For 10 crystals of space group P2/c that contain oxygen, the table gives the volume per atom and lattice parameter c as calculated with MACE-MPA-0 in MACE 0.3.16.

| crystal | volume per atom (Å³) | c (Å) |
|---|---|---|
| NbGeO4 | 11.01 | 4.980 |
| NbFeO4 | 11.42 | 5.076 |
| MgWO4 | 11.52 | 5.072 |
| ZnWO4 | 11.60 | 5.061 |
| CuWO4 | 11.62 | 5.230 |
| ZrSiO4 | 11.64 | 5.523 |
| ScTaO4 | 11.97 | 5.157 |
| MnMoO4 | 12.12 | 5.119 |
| NbBiO4 | 13.63 | 5.451 |
| Na3BiO4 | 13.73 | 5.751 |

Highest value of volume per atom: Na3BiO4, 13.73 Å³. Lowest value: NbGeO4, 11.01 Å³. The volume per atom and the lattice parameter c tend to rise together. ZnWO4 and NbFeO4 run against this tendency. ZnWO4 has the larger volume per atom, 11.60 Å³ against 11.42 Å³, but its lattice parameter c, 5.061 Å, is smaller than the 5.076 Å of NbFeO4. Likewise, MnMoO4 has a larger volume per atom than CuWO4 (12.12 Å³ vs. 11.62 Å³) and nevertheless a smaller lattice parameter c (5.119 Å vs. 5.230 Å).